# Calculated Poisson's ratio, Young's modulus and density for crystals that contain chlorine

For 6 crystals that contain chlorine, the Poisson's ratio, Young's modulus and density were calculated with PBE+D3(BJ) in GPAW 26.7.0 and collected in the table below.

```
crystal  structure  Poisson's ratio  Young's modulus (GPa)  density (g/cm³)
CuAsPCl       P3m1            0.335                     49            4.661
BaCl2     fluorite            0.332                     33            3.549
MgCdCl4       C2/m            0.282                     30            3.286
LiBiCl4       C2/m            0.273                     23            3.902
YScCl6          R3            0.292                     19            2.619
ZrTiCl8         P2            0.269                     18            2.707
```

Crystals with a higher density tended to have a higher Young's modulus as well. The tendency did not hold for LiBiCl4 and BaCl2. With a higher density (3.902 g/cm³ against 3.549 g/cm³), LiBiCl4 nevertheless had the lower Young's modulus of the two (23 GPa against 33 GPa). No crystal in the table exceeded CuAsPCl in density, which came to 4.661 g/cm³, and none fell below YScCl6, at 2.619 g/cm³.